For 9 crystals that contain gold, the Fermi velocity and density of states near the Fermi level given below were calculated with LDA using Elk. The structures used here had first been relaxed with r2SCAN. The mean atomic mass is not a result of the calculations. It follows from the formula.

| crystal | mean atomic mass (u) | mean Fermi velocity (×10⁵ m/s) | DOS within 0.2 eV of the Fermi level (states/eV per atom) |
|---|---|---|---|
| AgAu2Sn (P4/mmm) | 155.1 | 10.045 | 0.277 |
| CuAu2 (I4/mmm) | 152.5 | 10.284 | 0.309 |
| NbAu2 (P6/mmm) | 162.3 | 5.739 | 0.337 |
| YInAu2 (Heusler) | 149.4 | 8.310 | 0.429 |
| YTlAu2 (Heusler) | 171.8 | 8.408 | 0.455 |
| AuBr (rock salt) | 138.4 | 4.710 | 0.456 |
| HfAu2 (I4/mmm) | 190.8 | 3.060 | 0.507 |
| YCdAu2 (Heusler) | 148.8 | 7.300 | 0.533 |
| CoAu3 (Cu3Au type) | 162.5 | 1.671 | 1.899 |

The highest Fermi velocity belongs to CuAu2, at 10.284 ×10⁵ m/s. The lowest belongs to CoAu3, at 1.671 ×10⁵ m/s. Crystals with a higher Fermi velocity mostly have a lower density of states near the Fermi level. For YTlAu2 and NbAu2, the Fermi velocity is 8.408 ×10⁵ m/s and 5.739 ×10⁵ m/s, and the density of states near the Fermi level is 0.455 states/eV per atom and 0.337 states/eV per atom. Here the crystal with the higher Fermi velocity has the higher density of states near the Fermi level, against the tendency.